## Reading a table of crystals of space group Fm-3m that contain chlorine: mean nearest-neighbour distances

Consider the following 13 crystals of space group Fm-3m that contain chlorine. Their mean nearest-neighbour distances were calculated using UPET at the PET-OMAD-S level, and the results are given in the table. We should add that the mean atomic mass comes from the formula of each crystal rather than from the calculations.

| crystal | mean atomic mass (u) | mean nearest-neighbour distance (Å) |
|---|---|---|
| Tl2AgBiCl6 | 93.8 | 2.828 |
| Cs2PbCl6 | 76.2 | 2.799 |
| Li2TlBiCl6 | 64.0 | 2.960 |
| MgAg6Cl8 | 63.7 | 2.620 |
| Rb2ScTlCl6 | 63.3 | 2.794 |
| Cs2GeCl6 | 61.2 | 2.601 |
| Rb2InAgCl6 | 60.6 | 2.758 |
| Rb2InCuCl6 | 56.2 | 2.676 |
| K2LaCuCl6 | 49.3 | 2.712 |
| Rb2TiCl6 | 47.9 | 2.596 |
| K2GaAgCl6 | 46.8 | 2.630 |
| K2SnCl6 | 45.5 | 2.680 |
| K2PbClF6 | 43.5 | 2.406 |

As a general tendency, where the mean atomic mass is higher, the mean nearest-neighbour distance is larger too. Compare MgAg6Cl8 with K2LaCuCl6: MgAg6Cl8 has the higher mean atomic mass, 63.7 u as against 49.3 u, and yet its mean nearest-neighbour distance (2.620 Å) is smaller than that of K2LaCuCl6 (2.712 Å). The mean nearest-neighbour distance is largest for Li2TlBiCl6 (2.960 Å) and smallest for K2PbClF6 (2.406 Å).